The table lists band gap and lattice parameter a for 15 crystals of space group I4mm that contain lead, calculated with PBE in CP2K.

| crystal | band gap (eV) | a (Å) |
|---|---|---|
| HgPb2TeS2 | 0.00 | 4.20 |
| Sn2Pb3Te3Se2 | 0.30 | 4.52 |
| NbAlPb2O6 | 2.57 | 5.60 |
| TiPbTeO2 | 0.00 | 3.71 |
| ZnPb2TeS2 | 0.00 | 4.09 |
| SrTi2PbO6 | 1.97 | 5.56 |
| CaTi2PbO6 | 2.05 | 5.41 |
| BaHf2PbO6 | 3.38 | 5.90 |
| ZrSnPb2O6 | 2.27 | 5.91 |
| ZrPtPb3O7 | 0.00 | 4.10 |
| HfTiPb2O6 | 2.22 | 5.71 |
| LaInRh2Pb | 0.00 | 4.57 |
| MgTi2PbO6 | 2.17 | 5.38 |
| LaRhPb3 | 0.00 | 5.01 |
| BaNb2Al2Pb3O12 | 0.99 | 5.68 |

ZrSnPb2O6 has the largest lattice parameter a in the table, 5.91 Å. The smallest lattice parameter a, 3.71 Å, belongs to TiPbTeO2. Where the band gap is larger, the lattice parameter a is mostly larger as well. MgTi2PbO6 departs from this. Its band gap is larger than that of BaNb2Al2Pb3O12 (2.17 eV against 0.99 eV), yet its lattice parameter a is smaller (5.38 Å against 5.68 Å). Sn2Pb3Te3Se2 is a further exception: its band gap is larger than that of LaRhPb3 (0.30 eV against 0.00 eV), yet its lattice parameter a is smaller (4.52 Å against 5.01 Å). Down the group, the lattice parameter a grows steadily: MgTi2PbO6 5.38 Å, CaTi2PbO6 5.41 Å, SrTi2PbO6 5.56 Å. Of the crystals listed, 4 contain tellurium. Their mean lattice parameter a is 4.13 Å, compared with 5.35 Å for the others.